## Computed density and mean nearest-neighbour distance for crystals that contain gallium

We calculated the density and mean nearest-neighbour distance of 10 crystals that contain gallium with PBEsol, running the calculations in GPAW. The table gathers the results. The mean atomic mass in the table is not a result of the calculations. It follows directly from the chemical formula.

| crystal | structure | density (g/cm³) | mean atomic mass (u) | mean nearest-neighbour distance (Å) |
|---|---|---|---|---|
| GaFe2Au | P4/mmm | 11.563 | 94.60 | 2.6084 |
| GaAgTe2 | Pmn2_1 | 5.977 | 108.20 | 2.6172 |
| Ga2CdGeAs4 | I-42m | 5.401 | 78.02 | 2.4714 |
| AlGaIn2Sb3As | Amm2 | 5.309 | 95.82 | 2.6267 |
| GaBr3 | R-3c | 5.013 | 77.36 | 2.5599 |
| Al2Ga3InAs6 | Pm | 4.814 | 68.96 | 2.4692 |
| ScGaN2 | P3m1 | 4.572 | 35.67 | 2.0050 |
| Ca5Ga2As6 | Pbam | 4.307 | 60.72 | 2.6806 |
| VGaS4 | Cmmm | 3.731 | 41.48 | 2.3266 |
| GaAlP2 | P3m1 | 3.200 | 39.66 | 2.3706 |

The largest mean nearest-neighbour distance belongs to Ca5Ga2As6 (2.6806 Å), the smallest to ScGaN2 (2.0050 Å). A crystal with a larger mean nearest-neighbour distance will, more often than not, also have a higher mean atomic mass. Ca5Ga2As6 and GaFe2Au run against this tendency. Ca5Ga2As6 has the larger mean nearest-neighbour distance of the two (2.6806 Å and 2.6084 Å), while its mean atomic mass is lower (60.72 u and 94.60 u).